### Table of mean nearest-neighbour distance and density for crystals of space group P4/mmm

This exercise uses 11 crystals of space group P4/mmm. Their mean nearest-neighbour distance and density come from calculations with PBEsol in SIESTA 5.4.2. The mean atomic mass needs no calculation of the crystal. The formula is enough.

| crystal | mean atomic mass (u) | mean nearest-neighbour distance (Å) | density (g/cm³) |
|---|---|---|---|
| TiAlBi2O6 | 58.9 | 2.06 | 8.5 |
| Ca2TiSnO6 | 34.3 | 2.11 | 4.6 |
| LiInO | 45.9 | 2.16 | 5.7 |
| CdCo2Si | 64.6 | 2.44 | 8.7 |
| Fe5Co4Pt | 71.0 | 2.44 | 10.2 |
| Pt2SeS | 125.3 | 2.56 | 12.4 |
| Al2PtRu | 87.5 | 2.61 | 10.6 |
| LiAg | 57.4 | 2.68 | 6.4 |
| Sn2TeSe | 111.0 | 3.09 | 6.3 |
| KPb | 123.1 | 3.45 | 6.0 |
| CaLa | 89.5 | 3.61 | 4.0 |

CaLa has the largest mean nearest-neighbour distance in the table, 3.61 Å. The smallest mean nearest-neighbour distance belongs to TiAlBi2O6, with 2.06 Å. As a rule, the mean atomic mass is higher in the crystals whose mean nearest-neighbour distance is larger. The rule is not strict.

LiAg has a larger mean nearest-neighbour distance than Fe5Co4Pt (2.68 Å against 2.44 Å). Yet its mean atomic mass is lower: 57.4 u against 71.0 u. The tendency fails for CaLa and Pt2SeS too. For CaLa, the mean nearest-neighbour distance is 3.61 Å. For Pt2SeS, it is 2.56 Å. So CaLa has the larger mean nearest-neighbour distance. But the mean atomic mass of CaLa is 89.5 u, and that of Pt2SeS is 125.3 u. The mean atomic mass of CaLa is therefore lower. Pt2SeS and Al2PtRu have nearly the same mean nearest-neighbour distance, 2.56 Å and 2.61 Å. Their mean atomic mass differs clearly: 125.3 u against 87.5 u.